Antimony vacancies: outward shift of the neighbours, density of states near the Fermi level and maximum shift of a host atom

We compute the outward shift of the neighbours, density of states near the Fermi level and maximum shift of a host atom of 11 antimony vacancies with PBEsol, using the unnamed code, and collect the results in the table.

| crystal | crystal structure | defect | mean outward shift of neighbours (Å) | DOS within 0.4 eV of the Fermi level (states/eV per atom) | max. shift of a host atom (Å) |
|---|---|---|---|---|---|
| GaIn2Sb3 | P3m1 | Sb vacancy (next to 1 Ga and 3 In), cell of 23 atoms | -0.3 | 0.16 | 0.471 |
| LaPd2Sb2 | P4/nmm | Sb vacancy (4-fold site), cell of 29 atoms | -0.1 | 0.45 | 0.128 |
| ZrHfSbAs | P6_3mc | Sb vacancy, cell of 31 atoms | 0.0 | 0.39 | 0.056 |
| In7Sb2As5 | Immm | Sb vacancy, cell of 27 atoms | 0.0 | 0.45 | 0.162 |
| Ga4In2Sb3P3 | Pmm2 | Sb vacancy (site 2 of 2), cell of 23 atoms | -0.4 | 0.19 | 0.599 |
| SrZn2Sb2 | P-3m1 | Sb vacancy, cell of 29 atoms | -0.4 | 0.14 | 1.075 |
| ThSbSe | P4/nmm | Sb vacancy, cell of 23 atoms | -0.1 | 0.58 | 0.185 |
| Ta2AgSb3 | P-4m2 | Sb vacancy (5-fold site), cell of 23 atoms | 0.1 | 0.59 | 0.089 |
| ThSb2 | Cmme | Sb vacancy (5-fold site), +1.5% biaxial strain in the (110) plane, cell of 23 atoms | 0.1 | 0.46 | 0.106 |
| InAu3BiSb | P2_1/m | Sb vacancy, cell of 23 atoms | 0.0 | 0.43 | 1.085 |
| Ga3In2Sb5 | R3m | Sb vacancy (site 1 of 5), cell of 29 atoms | -0.6 | 0.20 | 0.800 |

The density of states near the Fermi level reaches its maximum for the Sb vacancy in Ta2AgSb3 (0.59 states/eV per atom) and its minimum for the Sb vacancy in SrZn2Sb2 (0.14 states/eV per atom). Where the density of states near the Fermi level is higher, the outward shift of the neighbours is usually larger too. An exception is the Sb vacancy in LaPd2Sb2, whose density of states near the Fermi level of 0.45 states/eV per atom is higher than that of the Sb vacancy in ZrHfSbAs (0.39 states/eV per atom), while its outward shift of the neighbours, -0.1 Å, is smaller than that of the Sb vacancy in ZrHfSbAs, 0.0 Å. A similar exception appears for the Sb vacancy in ThSbSe and the Sb vacancy in In7Sb2As5: the density of states near the Fermi level of the Sb vacancy in ThSbSe is higher than that of the Sb vacancy in In7Sb2As5 (0.58 states/eV per atom against 0.45 states/eV per atom), but the outward shift of the neighbours of the Sb vacancy in ThSbSe is smaller (-0.1 Å against 0.0 Å). The mean density of states near the Fermi level reaches 0.18 states/eV per atom among the 3 crystals that contain gallium and 0.44 states/eV per atom among the rest.